Crystals that contain magnesium, calculated density and band gap

Listed below are 9 crystals that contain magnesium together with their density and band gap. All values were calculated with r2SCAN+D4 using VASP.

| crystal | density (g/cm³) | band gap (eV) |
|---|---|---|
| SrMg2As2 (P-3m1) | 3.835 | 1.710 |
| MgSiP2 (Pna2_1) | 2.294 | 2.134 |
| MgHgCl4 (P-4m2) | 3.785 | 2.838 |
| Mg3CdTe3S (Pmm2) | 4.084 | 2.002 |
| NaMgP (P4/nmm) | 2.071 | 2.369 |
| Mg2Si (antifluorite) | 2.030 | 0.433 |
| Ba3MgO4 (Pm-3m) | 5.454 | 1.093 |
| Mg2SbS2 (P6_3/mmc) | 3.187 | 0.000 |
| NaMgAs (P4/nmm) | 2.989 | 1.740 |

The density of Ba3MgO4, 5.454 g/cm³, is the highest value in the table. At the other end, 2.030 g/cm³ is obtained for Mg2Si. Between density and band gap, no clear connection can be made out for these crystals.